### Longitudinal speed of sound and density across crystals that contain cadmium, as calculated

Using PET-OMat-S as implemented in UPET 0.3.1, we computed the longitudinal speed of sound and density of 12 crystals that contain cadmium, and the table shows them side by side.

| crystal | structure | longitudinal speed of sound (km/s) | density (g/cm³) |
|---|---|---|---|
| ThLa2Cd3Ir3 | Amm2 | 3.5 | 11.30 |
| Cd2Fe3Ni3C2 | P4mm | 5.5 | 8.53 |
| CdHg5Te2Se2S2 | C2 | 2.9 | 7.04 |
| CdSnAs2 | R-3m | 3.6 | 6.74 |
| ScCd | CsCl type | 4.3 | 5.86 |
| Cd4HgTe4Se | R3m | 3.0 | 5.86 |
| In2CdSe4 | spinel | 3.5 | 5.63 |
| Cd4Te3S | P-43m | 3.2 | 5.34 |
| MgZnCd6Se5S3 | Cm | 3.9 | 4.77 |
| Mg2Zn5CdSe8 | R3m | 4.2 | 4.61 |
| Cd2AsCl | P3m1 | 2.8 | 4.46 |
| Ca2MgCdO4 | P3m1 | 6.0 | 3.78 |

At the top stands Ca2MgCdO4, whose longitudinal speed of sound of 6.0 km/s is the highest in the table. At the other end lies Cd2AsCl, at 2.8 km/s. As far as this table goes, density and longitudinal speed of sound appear unrelated. Those that contain tellurium, 3 in all, reach a mean longitudinal speed of sound of 3.0 km/s, while the remaining crystals average 4.1 km/s.